Computed minimum optical phonon frequency and Young's modulus of crystals that contain hydrogen

Here we have 13 crystals that contain hydrogen. Their minimum optical phonon frequency and Young's modulus were computed with MACE-MPA-0, using MACE 0.3.16.

| crystal | min. optical phonon at Γ (cm⁻¹) | Young's modulus (GPa) |
|---|---|---|
| CsAsH2O4 (P2_1) | 23.02 | 16.62 |
| CaMgH4 (P2_1/m) | 101.90 | 58.18 |
| CrInH2O4 (Pm) | 148.36 | 196.17 |
| LiCdH2 (P4/mmm) | -329.91 | 37.68 |
| Li6HS2I (C2) | 28.92 | 32.77 |
| RbMgHBr2 (Pmmm) | 69.41 | 43.39 |
| CoRuH3 (Cmcm) | -577.02 | 109.90 |
| Ca2FeH6 (Fm-3m) | 196.74 | 119.11 |
| CdSiH2O4 (Pm) | 139.84 | 164.84 |
| CsSbH2O4 (P2_1) | 32.02 | 19.37 |
| GdYH2O4 (Pm) | 136.58 | 141.81 |
| LaCeH6 (R-3m) | 84.24 | 113.45 |
| Mg2SiH2O5 (Imm2) | 84.32 | 70.84 |

At one end of the minimum optical phonon frequency range we find Ca2FeH6 with 196.74 cm⁻¹, and at the other end CoRuH3 with -577.02 cm⁻¹. The Young's modulus and the minimum optical phonon frequency move in the same direction for most of these crystals, with a higher Young's modulus generally meaning a higher minimum optical phonon frequency. The tendency does not hold for CoRuH3 and CsSbH2O4. The Young's modulus is 109.90 GPa for CoRuH3 and 19.37 GPa for CsSbH2O4, while the minimum optical phonon frequency is -577.02 cm⁻¹ and 32.02 cm⁻¹ respectively, so the minimum optical phonon frequency of CoRuH3 is lower. The same thing happens with CdSiH2O4 and Ca2FeH6. Here CdSiH2O4 has the higher Young's modulus, 164.84 GPa against 119.11 GPa, yet its minimum optical phonon frequency is lower: 139.84 cm⁻¹ for CdSiH2O4 and 196.74 cm⁻¹ for Ca2FeH6. The phonon table uses a common convention, where imaginary frequencies are written with a minus sign. Such a frequency means the structure cannot stay stable in this form.